Computed substitution energy, change in volume per atom and distance to the site's neighbours of point defects in crystals that contain titanium

This record gives calculated substitution energy, change in volume per atom and distance to the site's neighbours for 15 point defects in crystals that contain titanium. The calculations were run in UPET with PET-OMat-S.

| crystal | crystal structure | defect | substitution energy (eV) | change in volume (%) | mean distance to neighbours (Å) |
|---|---|---|---|---|---|
| Ti2Nb2CN3 | Pmmm | Sn-doped, cell of 32 atoms | 5.528 | 2.20 | 2.205 |
| La2Ti2O7 | Fd-3m | Sb-doped, cell of 44 atoms | 4.733 | 0.93 | 2.028 |
| HfTi3CN | Amm2 | Zr-doped, cell of 24 atoms | 0.131 | 0.32 | 2.265 |
| Ti | fcc | Sc-doped, cell of 27 atoms | 0.400 | 1.64 | 2.969 |
| Ba2TiNbO6 | P4/mmm | Sb-doped, cell of 40 atoms | 5.706 | 4.36 | 2.240 |
| Ti3Al8W | Amm2 | Zr-doped, cell of 36 atoms | -0.118 | 1.23 | 2.881 |
| TiNbCo4 | F-43m | W-doped, cell of 24 atoms | 0.649 | -0.75 | 2.772 |
| Ti5Nb | P6/mmm | Hf-doped, cell of 36 atoms | 0.101 | 0.83 | 3.031 |
| TiNbGe4 | Amm2 | Sc-doped, cell of 30 atoms | -0.510 | 1.20 | 2.836 |
| HfTiC2 | Pmmn | Mo-doped, cell of 32 atoms | 1.189 | -0.22 | 2.212 |
| TiReSi | P-62m | V-doped, cell of 27 atoms | 0.246 | -0.06 | 2.466 |
| TiSiN2 | R-3m | W-doped, cell of 28 atoms | 2.880 | 0.85 | 2.245 |
| Hf3TiC4 | Cmmm | Zr-doped, cell of 32 atoms | -0.265 | 1.48 | 2.319 |
| TiSi4C5 | R3m | P-doped, cell of 40 atoms | 0.475 | -0.57 | 1.854 |
| TiSi | Pnma | Hf-doped, cell of 32 atoms | 0.057 | 1.05 | 2.689 |

A higher substitution energy mostly went together with a smaller distance to the site's neighbours. Sc-doped Ti and Zr-doped Hf3TiC4 went against this trend. Sc-doped Ti had the higher substitution energy of the two (0.400 eV against -0.265 eV), yet its distance to the site's neighbours was larger: 2.969 Å against 2.319 Å. Another departure from the tendency was recorded for Sb-doped Ba2TiNbO6 against P-doped TiSi4C5. Although Sb-doped Ba2TiNbO6 had the higher substitution energy of the two (5.706 eV versus 0.475 eV), its distance to the site's neighbours was larger than that of P-doped TiSi4C5 (2.240 Å versus 1.854 Å). The mean distance to the site's neighbours was 2.171 Å among the 5 crystals that contain carbon and 2.616 Å among the rest.

The energies listed were for neutral defects, referenced to the pure elements as the source and sink of atoms.